## Band gaps for a set of crystals of space group I4/mmm that contain oxygen

Calculations with LDA in Quantum ESPRESSO 7.5 supply the band gaps of 6 crystals of space group I4/mmm that contain oxygen, and these values make up the table below. The structures on which these results rest had been relaxed with PBE beforehand. Unlike the other columns, the mean atomic mass is not calculated but obtained from the formula of each crystal.

```
crystal    mean atomic mass (u)  band gap (eV)
Sr2FeOsO6                 51.73           0.00
Sr2IrO4                   61.64           0.00
Nb2O5                     37.97           0.96
Ba2TiO4                   55.22           1.72
Ba2HfO4                   73.88           3.35
Bi2SeO2                  105.79           0.27
```

For these crystals, knowing the band gap tells us little about the mean atomic mass.